**Results for band gap, mean nearest-neighbour distance and effective electron mass of crystals of space group R-3m that contain antimony**

Below, 10 crystals of space group R-3m that contain antimony are listed together with their band gap, mean nearest-neighbour distance and effective electron mass, which were obtained from PBE calculations in VASP 6.6.1.

| crystal | band gap (eV) | mean nearest-neighbour distance (Å) | electron mass (mₑ) |
|---|---|---|---|
| Cs5AuSb2 | 0.7 | 3.47 | 0.20 |
| Rb5AuSb2 | 0.6 | 3.36 | 0.18 |
| LiSbTe2 | 0.7 | 3.05 | 0.15 |
| K2NaAu3Sb2 | 0.9 | 3.05 | 0.28 |
| Na5AuSb2 | 0.3 | 3.02 | 0.39 |
| AgSbF4 | 2.6 | 2.32 | 0.77 |
| Pb4BiSb3O14 | 1.3 | 2.24 | 1.48 |
| Zr4BiSb3O14 | 2.1 | 2.16 | 0.56 |
| NaLiSb2F12 | 4.7 | 1.95 | 0.98 |
| B6Sb | 2.0 | 1.82 | 0.22 |

Crystals with a larger band gap tend to have a smaller mean nearest-neighbour distance. Against the trend, a larger band gap is found for Cs5AuSb2 than for Na5AuSb2 (0.7 eV and 0.3 eV), whereas the mean nearest-neighbour distance of Cs5AuSb2 is larger: 3.47 Å, compared with 3.02 Å. For NaLiSb2F12 a band gap of 4.7 eV was obtained, the largest in the set, and for Na5AuSb2 one of 0.3 eV, the smallest. A mean band gap of 0.6 eV is found for the 4 crystals that contain gold, compared with 2.2 eV for the rest.